Point defects in crystals that contain platinum and their outward shift of the neighbours, maximum shift of a host atom and maximum atomic spin moment

The table lists the outward shift of the neighbours, maximum shift of a host atom and maximum atomic spin moment of 10 point defects in crystals that contain platinum, calculated with PBEsol in the unnamed plane-wave code.

| crystal | crystal structure | defect | mean outward shift of neighbours (Å) | max. shift of a host atom (Å) | max. spin moment of an atom (μB) |
|---|---|---|---|---|---|
| MnGaPt | P6_3/mmc | Ga vacancy, cell of 35 atoms | −0.151 | 0.9 | 3.36 |
| CrPt | P4/mmm | Cr-on-Pt antisite, cell of 32 atoms | −0.089 | 0.1 | 0.86 |
| FeNiPt2 | P4/mmm | Pt vacancy, cell of 31 atoms | −0.055 | 0.1 | 3.17 |
| FeNi6Pt | Fm-3m | Ni-on-Pt antisite, cell of 32 atoms | −0.041 | 0.0 | 2.98 |
| Fe6PdPt | P4/mmm | Fe-on-Pd antisite, cell of 32 atoms | −0.038 | 0.0 | 2.67 |
| MnPt7 | Fm-3m | Mn vacancy, cell of 31 atoms | −0.022 | 0.0 | 3.99 |
| MnNi9Pt2 | Cmmm | Ni vacancy (site 1 of 4), cell of 23 atoms | −0.022 | 0.1 | 3.21 |
| Co2NiPt | Pmmm | Ni-on-Co antisite, cell of 32 atoms | 0.006 | 0.0 | 1.80 |
| Ti2InPt2Sb | I-42d | Ti-on-Pt antisite, cell of 24 atoms | 0.022 | 0.1 | 1.16 |
| Mn3Ni2PtSb3 | P3m1 | Mn vacancy (next to 4 Ni), cell of 35 atoms | 0.075 | 0.1 | 3.52 |

The maximum atomic spin moment does not follow the maximum shift of a host atom in any clear way here. The maximum atomic spin moment is largest for the Mn vacancy in MnPt7 and smallest for the Cr-on-Pt antisite in CrPt.